### Lattice parameter a and elastic constant C44 for crystals of the Cu3Au type that contain lead

The data set covers 6 crystals of the Cu3Au type that contain lead. Their lattice parameter a and elastic constant C44 are computed values, from MACE-MPA-0 calculations run in MACE. Please note that the mean atomic mass is fixed by the formula alone and is not one of the calculated quantities.

```
crystal  a (Å)  mean atomic mass (u)  C44 (GPa)
YPb3      4.88                 177.6         18
MgPb3     4.89                 161.5         13
NaPb3     4.92                 161.1         14
CaPb3     4.95                 165.4         18
SrPb3     5.05                 177.3         20
La3Pb     5.08                 156.0         30
```

Sorting the table by elastic constant C44 shows that the lattice parameter a is mostly larger where the elastic constant C44 is higher, though not in every case. The trend does not hold for YPb3 and NaPb3. Although YPb3 has the higher elastic constant C44 of the two (18 GPa versus 14 GPa), its lattice parameter a of 4.88 Å is smaller than that of NaPb3 (4.92 Å). At 30 GPa, the elastic constant C44 of La3Pb is the highest in the table, whereas that of MgPb3, at 13 GPa, is the lowest. Moving down the group in the series MgPb3 13 GPa, CaPb3 18 GPa, SrPb3 20 GPa, the elastic constant C44 goes up with each step.